# Survey of crystals of three elements: effective hole mass, effective electron mass and minimum direct gap

This table gives calculated effective hole mass, effective electron mass and minimum direct gap for 15 crystals of three elements. The method is PBE+D3, and the program is CP2K. The crystal structures had been relaxed with PBE before these calculations.

```
crystal   structure  hole mass (mₑ)  electron mass (mₑ)  minimum direct gap (eV)
Ga3AlAs4      P-43m            0.08               0.030                      0.5
Cd6Te5Se       P31m            0.16               0.054                      0.5
Ga2In3P5      I-4m2            0.14               0.057                      0.7
AlInS3          R-3            0.73               0.125                      1.4
AlGa5N6          Cm            0.45               0.184                      2.0
AlGa5N6          R3            0.45               0.188                      2.1
AlGa3O6          Cm            4.36               0.263                      2.5
AlInO3         R-3c            1.83               0.265                      2.0
Ag4I3Cl       Pm-3m            0.42               0.297                      2.1
B2PN          P-4m2            0.28               0.298                      0.5
K4I3Cl        Pm-3m            1.17               0.368                      4.0
B4P3N          Pmm2            0.30               0.384                      0.8
Na3AuBr4     I4/mmm            0.55               0.391                      2.0
AlBiO3         R-3c            1.03               0.469                      2.6
LaAlO3         R-3c            1.66               0.685                      4.1
```

The minimum direct gap and the effective hole mass tend to rise together: a larger minimum direct gap usually comes with a larger effective hole mass. Compare Ag4I3Cl with AlInS3: a larger minimum direct gap for Ag4I3Cl (2.1 eV against 1.4 eV) comes with a smaller effective hole mass (0.42 mₑ against 0.73 mₑ). Another exception: AlBiO3 has a larger minimum direct gap than AlInO3 (2.6 eV against 2.0 eV), yet its effective hole mass is smaller, 1.03 mₑ compared with 1.83 mₑ.